## Effective hole mass and density for a set of crystals of space group R3m

Calculated effective hole mass and density are tabulated for 13 crystals of space group R3m. Calculations were done with r2SCAN in GPAW 26.7.0.

```
crystal,hole mass (mₑ),density (g/cm³)
KNbS3,0.661,3.2
LiAlSe2,0.730,3.4
NaGeI3,0.221,3.5
ScAlO3,1.067,3.9
CsKGe2I6,0.188,4.0
CsRbBr2O6,2.120,4.1
Al2TeC,0.284,4.2
GaAlAs2,0.181,4.5
ZnBeSe2,0.364,4.8
TlGeI3,0.192,5.0
ZnCdTe2,0.226,5.7
BeHgS2,0.415,5.7
Tl3AsO3,1.026,8.3
```

Tl3AsO3 has the highest density in the table, at 8.3 g/cm³. KNbS3 has the lowest, at 3.2 g/cm³. In this table, the effective hole mass does not follow the density in any clear way.